Here are 12 crystals of space group Pm. For each one we give the formation energy and density of states near the Fermi level, calculated with LDA in VASP.

| crystal | formation energy (eV/atom) | DOS within 0.2 eV of the Fermi level (states/eV per atom) |
|---|---|---|
| Zr5Nb3 | 0.1568 | 1.3 |
| ZrHfV2Si4 | -0.6722 | 0.7 |
| Ti2PtIrSi4 | -0.6549 | 0.4 |
| Zr2HfNbSi4 | -0.8871 | 0.4 |
| Ni2PtRuGe4 | -0.3968 | 0.4 |
| TiSnTe2S2 | -0.6578 | 0.3 |
| Co2NiPtGe4 | -0.4014 | 0.3 |
| ZrHfTi2Si4 | -0.8962 | 0.3 |
| Ni3IrSi3Ge | -0.5744 | 0.3 |
| NiPt2IrSi4 | -0.7112 | 0.2 |
| PdIr3Si3Ge | -0.6509 | 0.2 |
| PdPt3Si3Ge | -0.6574 | 0.2 |

Zr5Nb3 has the highest formation energy in the table, at 0.1568 eV/atom. ZrHfTi2Si4 has the lowest formation energy, at -0.8962 eV/atom. Sort the crystals by the formation energy, and the density of states near the Fermi level shows no clear pattern.